The layer spacing, band gap and interlayer binding energy of sheets that contain sulfur

I ran rev-vdW-DF2 calculations in Quantum ESPRESSO 7.5 for 8 sheets that contain sulfur, and the table below gives the layer spacing, band gap and interlayer binding energy that came out of them.

| crystal | form | layer spacing (Å) | band gap (eV) | binding energy of the two layers (J/m²) |
|---|---|---|---|---|
| NiSO | turned 180°, O over O | 4.5018 | 0.000 | 0.604 |
| TaS2 | turned 180°, S over Ta | 6.1439 | 0.000 | 0.361 |
| WS2 | turned 180°, S over W | 6.2314 | 1.410 | 0.356 |
| MoSeS | parallel, S over a hollow | 6.3631 | 0.806 | 0.347 |
| HfSeS | turned 180°, Se over Hf | 6.1235 | 0.768 | 0.272 |
| SnTeS | parallel, Te over S | 7.0794 | 0.000 | 0.203 |
| SnSeS | turned 180°, Se over S | 6.8546 | 0.611 | 0.157 |
| In2SeS | turned 180°, S over Se | 9.0472 | 1.150 | 0.152 |

The interlayer binding energy and the layer spacing broadly run against each other here, so that a higher interlayer binding energy usually comes with a smaller layer spacing. Not every pair fits, though. WS2 has an interlayer binding energy of 0.356 J/m² and HfSeS one of 0.272 J/m², so WS2 is the one with the higher interlayer binding energy, and still its layer spacing of 6.2314 Å is larger than the 6.1235 Å of HfSeS. Averaged over the 4 crystals that contain selenium, the interlayer binding energy is 0.232 J/m², compared with 0.381 J/m² for the rest.